Below are the density, formation energy, band gap and mean nearest-neighbour distance of 13 crystals that contain gallium. Each value comes from an r2SCAN calculation carried out in VASP.

```
crystal      structure  density (g/cm³)  formation energy (eV/atom)  band gap (eV)  mean nearest-neighbour distance (Å)
CsRb3Ga4S8          C2            3.246                      −1.223           3.63                                 2.60
GaAl3N4             Pm            4.029                      −1.435           4.15                                 1.89
Al3GaSb3P           Pm            4.224                      −0.300           0.73                                 2.53
Mg2GaAgSe4      Pmn2_1            4.395                      −1.001           2.06                                 2.48
GaSb3As4           R3m            4.492                       0.006           0.30                                 2.61
Al2Ga2SbAs3        R3m            4.589                      −0.421           0.16                                 2.48
Ga5SbAs2P2        Imm2            4.958                      −0.396           0.84                                 2.44
Ga4In2As5P          Cm            5.245                      −0.419           0.59                                 2.46
Ga6Sb3As2P        P31m            5.274                      −0.287           0.00                                 2.47
AlGa6Sb7          Imm2            5.316                      −0.233           0.58                                 2.66
Li8AlGa3Rh4      P-43m            5.563                      −0.514           0.00                                 2.56
GaHO2            P2_13            5.680                      −1.632           3.44                                 1.37
Ga2Pb        CdI2 type            8.114                       0.151           0.00                                 2.83
```

The formation energy and the band gap largely run against each other: a higher formation energy usually comes with a smaller band gap. One exception is Al3GaSb3P, which has a higher formation energy than Li8AlGa3Rh4 (−0.300 eV/atom against −0.514 eV/atom) but a larger band gap (0.73 eV against 0.00 eV). Among the crystals, 6 contain antimony. Their formation energy averages −0.272 eV/atom, while that of the others averages −0.868 eV/atom.